Results for crystals of space group Cc: band gap and formation energy

We calculated the band gap and formation energy of 8 crystals of space group Cc with PBE, using GPAW 26.7.0. The results are collected in the table. The mean atomic mass was not a result of the calculations. It follows from the formula.

| crystal | band gap (eV) | formation energy (eV/atom) | mean atomic mass (u) |
|---|---|---|---|
| CoNi2Ru | 0.000 | 0.10 | 69 |
| GaCuAsCl | 0.279 | -0.31 | 61 |
| Pb4TeS3 | 0.528 | -0.49 | 132 |
| SiGe | 0.564 | 0.02 | 50 |
| Al2GaP3 | 1.681 | -0.56 | 36 |
| TiSiN2O | 2.450 | -1.63 | 24 |
| ZrSiN2O | 3.336 | -1.76 | 33 |
| HfSiN2O | 3.812 | -1.75 | 50 |

There was a general trend in the table for the band gap to be smaller when the formation energy was higher. The trend did not hold for SiGe and GaCuAsCl: SiGe had the higher formation energy (0.02 eV/atom, against -0.31 eV/atom for GaCuAsCl), but its band gap, 0.564 eV, was larger than that of GaCuAsCl, 0.279 eV. In the series TiSiN2O 2.450 eV, ZrSiN2O 3.336 eV, HfSiN2O 3.812 eV, where one element moved down its group, the band gap increased at every step.